Longitudinal speed of sound and Debye temperature across crystals that contain indium

This table covers 18 crystals that contain indium. Its columns give the longitudinal speed of sound and Debye temperature, computed with GFN1-xTB using tblite 0.8.0. The mean atomic mass needs no calculation of this kind. You can read it off the formula.

| crystal | structure | longitudinal speed of sound (km/s) | mean atomic mass (u) | elastic Debye temperature (K) |
|---|---|---|---|---|
| AlGa3In6P10 | C2 | 5.170 | 61.7 | 309 |
| InP | rock salt | 5.270 | 72.9 | 353 |
| Al2In2AsP3 | Cmm2 | 4.992 | 56.4 | 282 |
| Ga2InAs3 | I-4m2 | 4.123 | 79.8 | 238 |
| AlGaInAs3 | Cc | 4.023 | 72.7 | 241 |
| AlGaIn3P5 | Cm | 5.228 | 59.6 | 317 |
| Ga2In3P5 | Imm2 | 5.120 | 63.9 | 311 |
| AlGa3In2As3P3 | Cm | 4.775 | 65.3 | 295 |
| Al4GaInAs4P2 | Pmm2 | 5.015 | 54.5 | 309 |
| Al4GaInAs6 | C222 | 4.559 | 61.8 | 266 |
| In3AsP2 | Cm | 4.311 | 80.2 | 234 |
| In6AsP5 | Cm | 4.514 | 76.6 | 249 |
| Al8GaInP10 | Pm | 6.479 | 35.5 | 409 |
| Ga3In2As5 | Imm2 | 4.085 | 81.3 | 240 |
| Al2Ga3InAs5P | Cm | 4.439 | 65.3 | 277 |
| Ga2InAs2P | Imm2 | 4.540 | 72.5 | 278 |
| Ga3InAs4 | P-4m2 | 4.153 | 78.0 | 242 |
| Al4Ga3InAs2P6 | Cm | 5.619 | 48.0 | 359 |

Put the longitudinal speed of sound next to the Debye temperature. Where the longitudinal speed of sound is higher, the Debye temperature is mostly higher as well. Compare In3AsP2 with AlGaInAs3. The longitudinal speed of sound is 4.311 km/s for In3AsP2 and 4.023 km/s for AlGaInAs3. The Debye temperature is 234 K for In3AsP2 and 241 K for AlGaInAs3. So here the trend breaks, since the Debye temperature of In3AsP2 is lower. 13 of the crystals contain arsenic. Their average Debye temperature comes to 270 K. The other crystals average 340 K.